# A table of densities of states near the Fermi level for crystals of two elements

This table brings together 10 crystals of two elements and their densities of states near the Fermi level. The numbers come from optB86b-vdW calculations run in VASP. All calculations start from crystal structures relaxed with r2SCAN. The mean atomic mass is not a result of the calculations. It follows directly from the formula.

| crystal | structure | DOS within 0.2 eV of the Fermi level (states/eV per atom) | mean atomic mass (u) |
|---|---|---|---|
| MoP2 | Cmc2_1 | 0.17 | 52.63 |
| Al3Au5 | Cmmm | 0.24 | 133.22 |
| Ca2N | R-3m | 0.30 | 31.39 |
| InAg3 | Cu3Au type | 0.31 | 109.61 |
| ZrN | rock salt | 0.34 | 52.62 |
| HgPb2 | I4/mcm | 0.48 | 205.00 |
| WN | wurtzite | 0.71 | 98.92 |
| Zr3O | P6_322 | 0.72 | 72.42 |
| V7Ir | I4/mmm | 0.89 | 68.60 |
| V7Cu | I4/mmm | 1.24 | 52.52 |

Knowing the density of states near the Fermi level of a crystal here tells you little about its mean atomic mass. The density of states near the Fermi level ranges from 0.17 states/eV per atom for MoP2 up to 1.24 states/eV per atom for V7Cu.